### Results for point defects in crystals that contain copper: substitution energy and distance to the site's neighbours

For this sheet I ran PET-OMat-S calculations in UPET 0.3.1 on 11 point defects in crystals that contain copper. The table gives the resulting substitution energy and distance to the site's neighbours.

```
crystal    crystal structure                      defect  substitution energy (eV)  mean distance to neighbours (Å)
CuS2                    Pa-3  Mn-doped, cell of 24 atoms                     -1.40                           2.2961
NbCu3Se4               P-43m  Mo-doped, cell of 32 atoms                      1.43                           2.4221
CuInS2                 I-42d  Hf-doped, cell of 32 atoms                     -1.34                           2.4357
TaCu3S4                P-43m  As-doped, cell of 32 atoms                      1.79                           2.4643
ZnCu2SiS4             Pmn2_1  In-doped, cell of 32 atoms                      1.29                           2.5465
CoCuSn4               P4/mmm  Ni-doped, cell of 24 atoms                     -0.58                           2.7323
Th8Cd3Cu                P422  Al-doped, cell of 24 atoms                     -0.56                           2.7984
CuBi               NiAs type  Mg-doped, cell of 32 atoms                     -0.25                           2.8099
CuAu                  P4/mmm  Ag-doped, cell of 32 atoms                      0.23                           2.8273
Cu2Sb                 P4/nmm  Pb-doped, cell of 24 atoms                      0.47                           2.8597
CuAu4                   R-3m  Pt-doped, cell of 35 atoms                     -0.02                           2.9121
```

Sorting the crystals by substitution energy does not bring their distance to the site's neighbours into any recognisable order.

All defects here are neutral. Their energies refer to atoms exchanged with the pure elements.